## Calculated band gap and effective electron mass of crystals of space group C2/m

The table below gives the band gap and effective electron mass of 21 crystals of space group C2/m. All values were calculated with r2SCAN in VASP 6.6.1. The calculations used structures that had first been relaxed with PBE.

```
crystal,band gap (eV),electron mass (mₑ)
Na3Li2Cl5,6.12,0.434
NaLi3C2O6,4.49,0.741
Mg4ZnO5,4.06,0.341
Lu2AlGaO6,4.04,0.384
Mg4HfSiO8,3.91,0.438
Mg4SiGeO8,3.83,0.359
Mg4ZrSiO8,3.70,0.500
Si3CO8,3.65,0.679
Mg4SiSnO8,3.58,0.345
Mg6ZnCdO8,3.21,0.373
TiO2,3.13,2.117
MgGeO2,2.74,0.724
Ga2O3,2.60,0.242
NaCrO2,2.54,1.127
ZrHfGe2O8,1.93,0.359
Sc4InN5,1.13,0.421
Sc4GaN5,0.85,0.338
Li3SbAs2O6,0.80,0.434
AgAu3S2,0.48,0.304
La2AlNiO6,0.47,1.649
Bi4TeSeO4,0.32,0.159
```

In this table, the effective electron mass and the band gap show no clear relation. Mg4HfSiO8 and Li3SbAs2O6 have nearly the same effective electron mass (0.438 mₑ and 0.434 mₑ) but clearly different band gap (3.91 eV and 0.80 eV).

It should be remembered that not all of these crystals need be makeable. The calculations do not decide this, and some exist only on paper.